## Density of states near the Fermi level, substitution energy and distance to the site's neighbours across a set of nitrogen-doped crystals

The table summarizes PBEsol results from the unnamed code for the density of states near the Fermi level, substitution energy and distance to the site's neighbours of 17 nitrogen-doped crystals.

```
crystal    crystal structure                            defect  DOS within 0.4 eV of the Fermi level (states/eV per atom)  substitution energy (eV)  mean distance to neighbours (Å)
BaRuO3                  R-3m         N-doped, cell of 30 atoms                                                       0.52                       2.3                             1.79
CaCu2O3                 Pmmn         N-doped, cell of 48 atoms                                                       0.29                       3.8                             1.81
SrCu2O3                 Cmmm         N-doped, cell of 36 atoms                                                       0.35                       3.5                             1.88
CuAsS                   Pnma         N-doped, cell of 24 atoms                                                       0.19                       1.7                             1.92
Cu3AsS4               Pmn2_1         N-doped, cell of 32 atoms                                                       0.31                       1.7                             1.92
HfTaNb2S8                  –  N-doped, sheet, cell of 36 atoms                                                       0.33                       0.7                             2.01
Ti8C5                   R-3m         N-doped, cell of 52 atoms                                                       0.48                      -2.3                             2.13
Ti3C2F                 P-4m2         N-doped, cell of 24 atoms                                                       0.71                      -2.2                             2.18
Ta2WMoC4                Amm2         N-doped, cell of 24 atoms                                                       0.48                      -2.0                             2.22
Ge7Pb                   Pmm2         N-doped, cell of 32 atoms                                                       0.15                       1.4                             2.22
SiSn                      Cm         N-doped, cell of 32 atoms                                                       0.19                       0.0                             2.22
Zr5Al2C3                R-3m         N-doped, cell of 30 atoms                                                       0.33                      -2.1                             2.26
HfTa4C5                 C2/m         N-doped, cell of 30 atoms                                                       0.29                      -0.9                             2.27
Hf8C5                   R-3m         N-doped, cell of 26 atoms                                                       0.37                      -2.2                             2.28
NbS                NiAs type         N-doped, cell of 36 atoms                                                       0.61                       1.0                             2.32
AcH2                fluorite         N-doped, cell of 48 atoms                                                       0.29                      -0.8                             2.44
La3AlO                 Pm-3m         N-doped, cell of 40 atoms                                                       0.65                       2.7                             2.47
```

The highest density of states near the Fermi level in the table belongs to N-doped Ti3C2F (0.71 states/eV per atom), and the lowest to N-doped Ge7Pb (0.15 states/eV per atom). The substitution energy does not follow the density of states near the Fermi level in any clear way across this set.

Here the defects carry no charge, and their energies assume that atoms are exchanged with the pure elements.